In this example we consider 9 crystals of three elements. For each of them the effective hole mass, band gap and formation energy were calculated at the rSCAN level using GPAW 26.7.0, and the results are collected in the following table.

| crystal | structure | hole mass (mₑ) | band gap (eV) | formation energy (eV/atom) |
|---|---|---|---|---|
| MgZn2S3 | P3m1 | 0.488 | 2.9 | -1.2136 |
| Na3SbS4 | I-43m | 0.998 | 2.4 | -0.9473 |
| Li3SbS4 | I-43m | 0.764 | 2.3 | -0.8642 |
| TiNiGe | half-Heusler | 0.811 | 0.8 | -0.7504 |
| Al4AsP3 | I-42m | 0.337 | 1.7 | -0.7403 |
| Al2AsP | R3m | 0.304 | 1.7 | -0.7029 |
| Al4As3P | Amm2 | 0.283 | 1.6 | -0.6736 |
| GaAuS2 | I-42d | 0.195 | 0.3 | -0.4679 |
| Ga2CS | P3m1 | 0.342 | 1.5 | -0.1514 |

In most cases, a crystal whose effective hole mass is larger has a formation energy that is lower. Not every crystal fits this picture. For TiNiGe the effective hole mass is 0.811 mₑ, which is larger than the 0.488 mₑ of MgZn2S3, but for MgZn2S3 the formation energy is -1.2136 eV/atom, and that of TiNiGe, -0.7504 eV/atom, is higher. A further exception concerns Ga2CS and Al2AsP: Ga2CS has the larger effective hole mass (0.342 mₑ against 0.304 mₑ), yet its formation energy is higher than that of Al2AsP (-0.1514 eV/atom against -0.7029 eV/atom). The effective hole mass ranges from 0.195 mₑ for GaAuS2 to 0.998 mₑ for Na3SbS4. Although Al4AsP3 and Ga2CS have almost equal effective hole mass, 0.337 mₑ and 0.342 mₑ, their values of formation energy are clearly different, -0.7403 eV/atom and -0.1514 eV/atom.